**Calculated Debye temperature, Poisson's ratio and mean nearest-neighbour distance for crystals of space group Cm**

For 14 crystals of space group Cm, the Debye temperature, Poisson's ratio and mean nearest-neighbour distance below were calculated with PET-OMat-S in UPET. The calculations say nothing about whether all of these crystals can be made. Some have been described only on paper.

\begin{tabular}{lrrr}
\hline
crystal & elastic Debye temperature (K) & Poisson's ratio & mean nearest-neighbour distance (Å) \\
\hline
MnCdSe2 & 179.57 & 0.3721 & 2.58 \\
Al4Ga4AsN7 & 613.24 & 0.2559 & 1.94 \\
CoCu5Pt & 321.57 & 0.3479 & 2.53 \\
Ga2In2Sb3As & 218.98 & 0.2703 & 2.64 \\
Al5GaAs4P2 & 405.16 & 0.2530 & 2.42 \\
ZnCdCo2O4 & 320.43 & 0.3866 & 2.02 \\
Ga3In2As3P2 & 303.48 & 0.2523 & 2.47 \\
Al3Ga3Sb4As2 & 279.82 & 0.2495 & 2.56 \\
Al3Ga3Sb2N4 & 431.67 & 0.2859 & 2.08 \\
ZrSi5Ge4C2 & 386.64 & 0.3086 & 2.14 \\
Mg3Zn2CdTe6 & 187.44 & 0.3203 & 2.74 \\
In2CdSnAs3P & 239.24 & 0.2828 & 2.61 \\
MgZnCd2Te4 & 173.16 & 0.3255 & 2.76 \\
TaAl2SbO8 & 541.78 & 0.3056 & 1.88 \\
\hline
\end{tabular}

The mean nearest-neighbour distance ranges from 1.88 Å for TaAl2SbO8 to 2.76 Å for MgZnCd2Te4. Debye temperature and mean nearest-neighbour distance mostly move in opposite directions here. One exception: Al5GaAs4P2 has a higher Debye temperature than ZnCdCo2O4 (405.16 K against 320.43 K), while its mean nearest-neighbour distance is larger (2.42 Å against 2.02 Å). Likewise, Ga2In2Sb3As has a higher Debye temperature than MnCdSe2 (218.98 K against 179.57 K), while its mean nearest-neighbour distance is larger: 2.64 Å against 2.58 Å. CoCu5Pt and ZnCdCo2O4 have nearly the same Debye temperature (321.57 K and 320.43 K) but clearly different mean nearest-neighbour distance: 2.53 Å against 2.02 Å.